The Poisson's ratio, maximum zone-centre phonon frequency without LO shift and estimated Vickers hardness shown for these 17 crystals that contain aluminium come from PET-OMat-S+D3(BJ) calculations run in UPET.

| crystal | structure | Poisson's ratio | max. phonon at Γ, no LO shift (cm⁻¹) | estimated Vickers hardness (GPa) |
|---|---|---|---|---|
| Al5B2P7 | Imm2 | 0.254 | 688 | 9.0 |
| AlN | zinc blende | 0.237 | 655 | 19.2 |
| Al2BAsP2 | I-4m2 | 0.276 | 643 | 7.9 |
| Al4P3N | Amm2 | 0.281 | 556 | 7.5 |
| Al3In2AsP4 | R3m | 0.289 | 465 | 5.6 |
| Al2GaIn3P6 | P3m1 | 0.283 | 451 | 5.6 |
| Al2InAsP2 | Imm2 | 0.282 | 438 | 5.8 |
| AlGa5As2P4 | Cm | 0.251 | 425 | 7.0 |
| AlGa2As3 | Cm | 0.257 | 374 | 6.0 |
| Al2GaSbAs2 | P3m1 | 0.267 | 368 | 5.2 |
| Al3In2SbAs4 | R3m | 0.285 | 366 | 4.5 |
| AlIn3Sb2P2 | Amm2 | 0.295 | 363 | 3.9 |
| AlIn2As2P | I-4m2 | 0.296 | 356 | 4.5 |
| Al4GaSb4As | Cm | 0.270 | 345 | 4.6 |
| AlGa5Sb6 | Cm | 0.246 | 323 | 4.5 |
| InAlSb2 | P-4m2 | 0.295 | 308 | 3.3 |
| InAlSb2 | R3m | 0.305 | 307 | 3.0 |

The highest Poisson's ratio is found for InAlSb2 (R3m) and the lowest for AlN, with 0.305 and 0.237. The estimated Vickers hardness mostly falls as the Poisson's ratio rises across the table. Al4P3N runs against this: its Poisson's ratio is higher than that of AlGa5Sb6 (0.281 against 0.246), yet its estimated Vickers hardness is higher (7.5 GPa against 4.5 GPa). For the 8 crystals that contain indium, the mean Poisson's ratio comes to 0.291. For the others it comes to 0.260.